Table of band gap and density for crystals of 5 elements

For 10 crystals of 5 elements, the table gives the band gap and density as calculated with r2SCAN in VASP. Mean atomic masses are given by the formula of each crystal and are not calculated results.

```
crystal,structure,mean atomic mass (u),band gap (eV),density (g/cm³)
RbZn2BBr2O3,R32,48.32,4.29,3.412
KCdGeO3F,P-6m2,41.59,1.51,4.017
Zr2HfTiS2O6,C2,47.41,1.52,4.751
Zn2Cu4GeSnSe8,C2,75.50,0.15,5.582
Si2Ge3SnPbC,Pmm2,76.50,0.00,5.674
KNbZnWO6,F-43m,47.72,0.00,6.439
BaScNbPbO6,R3,57.84,3.24,6.938
LaInCu2Te2O2,P4mm,83.50,0.00,7.042
Nb3Co3Si2GeSn,Pm,70.30,0.00,7.550
TiRuMo2CN,Pmm2,61.14,0.00,8.537
```

Taking the 6 crystals that contain oxygen as a group, their mean band gap is 1.76 eV, against 0.04 eV for all others. In most cases, where the band gap is larger, the density is lower. BaScNbPbO6 and Zn2Cu4GeSnSe8 depart from this pattern. The band gap is larger for BaScNbPbO6 (3.24 eV) than for Zn2Cu4GeSnSe8 (0.15 eV), yet the density of BaScNbPbO6, at 6.938 g/cm³, is higher than the 5.582 g/cm³ found for Zn2Cu4GeSnSe8.